The table below lists Debye temperature, Poisson's ratio and longitudinal speed of sound for 8 crystals of space group I-4m2, all calculated with PBEsol in the unnamed code.

| crystal | elastic Debye temperature (K) | Poisson's ratio | longitudinal speed of sound (km/s) |
|---|---|---|---|
| Al2InAs2P | 341.8 | 0.284 | 5.38 |
| CoCuRhMo | 425.7 | 0.340 | 6.00 |
| In3AsP2 | 273.0 | 0.293 | 4.52 |
| MgZn2Hg2Te5 | 170.6 | 0.333 | 3.23 |
| Ga2InP3 | 374.0 | 0.263 | 5.56 |
| TiGa2Ag | 323.3 | 0.323 | 4.76 |
| LaTaGe2O8 | 455.3 | 0.338 | 6.42 |
| Hf4CN2 | 406.7 | 0.288 | 5.32 |

The highest Poisson's ratio in the table belongs to CoCuRhMo, at 0.340, and the lowest to Ga2InP3, at 0.263. We could not find any clear link between Poisson's ratio and Debye temperature in these results.